### Computed volume per atom, density and formation energy for crystals with the cubic perovskite structure

We calculated the volume per atom, density and formation energy of 6 crystals with the cubic perovskite structure with MACE-MPA-0+D3(BJ), running the calculations in MACE. The table gathers the results. The mean atomic mass was not calculated in the usual sense. You can get it from the formula alone.

| crystal | volume per atom (Å³) | density (g/cm³) | formation energy (eV/atom) | mean atomic mass (u) |
|---|---|---|---|---|
| KNbO3 | 13.121 | 4.556 | -2.65 | 36 |
| CaSnO3 | 13.224 | 5.193 | -2.35 | 41 |
| SrHfO3 | 13.976 | 7.464 | -3.61 | 63 |
| CsCdCl3 | 29.259 | 3.992 | -1.70 | 70 |
| CsSrCl3 | 36.179 | 3.001 | -2.53 | 65 |
| CsPbI3 | 50.372 | 4.753 | -1.29 | 144 |

- A crystal with a higher mean atomic mass will, more often than not, also have a larger volume per atom.
- Not every pair follows this rule. CsCdCl3 has a higher mean atomic mass than CsSrCl3 (70 u against 65 u), yet its volume per atom is smaller: 29.259 Å³ against 36.179 Å³.
- Group the crystals by whether they contain oxygen. The 3 that do have a mean volume per atom of 13.440 Å³, the others one of 38.603 Å³.